Substitution energy and distance to the site's neighbours for a set of point defects in crystals that contain oxygen

The table below lists the substitution energy and distance to the site's neighbours of 11 point defects in crystals that contain oxygen, all calculated with PET-OMAD-S in UPET.

| crystal | crystal structure | defect | substitution energy (eV) | mean distance to neighbours (Å) |
|---|---|---|---|---|
| Mg3Zn5O8 | P3m1 | La-doped, cell of 48 atoms | 1.29 | 2.2959 |
| IrO2 | P4_2/mnm | Si-doped, cell of 24 atoms | -4.74 | 1.8303 |
| IrWO5 | Amm2 | Nb-doped, cell of 28 atoms | -1.85 | 1.9812 |
| BiVO4 | I4_1/a | Pb-doped, cell of 24 atoms | 1.23 | 2.4944 |
| Na2CaOF2 | P4/mmm | Cd-doped, cell of 24 atoms | 1.99 | 2.2591 |
| WMoO6 | P4/nmm | Ta-doped, cell of 32 atoms | -1.77 | 1.9252 |
| Si3GeO8 | P2/m | Al-doped, cell of 48 atoms | -2.67 | 1.8700 |
| Li2NbOsO6 | R3 | Pt-doped, cell of 40 atoms | 5.60 | 2.0409 |
| KLaTi2O6 | Amm2 | Bi-doped, cell of 40 atoms | 3.72 | 2.7333 |
| Sr2TiRuO6 | P4/mmm | Sc-doped, cell of 40 atoms | 1.01 | 2.6298 |
| PbO2 | Pnma | Sn-doped, cell of 24 atoms | -2.27 | 2.1740 |

The distance to the site's neighbours is largest for Bi-doped KLaTi2O6, at 2.7333 Å, and smallest for Si-doped IrO2, at 1.8303 Å. Crystals with a larger distance to the site's neighbours tend to have a higher substitution energy as well, though the trend is not strict. This does not hold for Sc-doped Sr2TiRuO6 and Pt-doped Li2NbOsO6: the distance to the site's neighbours of Sc-doped Sr2TiRuO6 is larger (2.6298 Å compared with 2.0409 Å), but its substitution energy is lower, 1.01 eV against 5.60 eV.